# Ionisation energy and band gap of films that contain antimony

Below are 12 films that contain antimony with their ionisation energy and band gap, all computed at the r2SCAN level using VASP. The structures had been relaxed beforehand with PBEsol.

```
crystal             crystal structure                    film  ionisation energy (eV)  band gap (eV)
Al2SbP(11-20)                     R3m                   4.1 Å                    5.79            2.1
AlGaSbAs(11-20)                  P3m1                   4.2 Å                    5.64            1.9
GaInSbN(11-20)                   P3m1                   3.9 Å                    5.13            1.7
Al2In3Sb4As(11-20)                R3m                   8.9 Å                    5.00            1.0
AlSb(110)                 zinc blende                   8.7 Å                    5.11            0.9
GaIn4Sb5(100)                    Imm2                   9.1 Å                    4.75            0.9
SrZn2SbAs(11-20)                 P3m1                   6.5 Å                    3.96            0.9
AlIn2Sb2As(010)                  Imm2                  13.3 Å                    4.81            0.9
GeSb2Se4(11-20)                  R-3m                   7.6 Å                    4.96            0.8
In2SbP(110)                         –  8 Å, Sb at the surface                    4.43            0.7
In3Sb2P(010)                     Imm2                  20.1 Å                    4.76            0.6
IrSbTe(100)                    Pca2_1                  16.0 Å                    4.96            0.4
```

On the whole, entries whose ionisation energy is higher also show a larger band gap. IrSbTe(100) runs against this trend: its ionisation energy is higher than that of SrZn2SbAs(11-20) (4.96 eV against 3.96 eV), yet its band gap, at 0.4 eV, is smaller than the 0.9 eV of SrZn2SbAs(11-20). Averaged over the 3 entries that contain gallium, the band gap is 1.5 eV. For the rest it is 0.9 eV.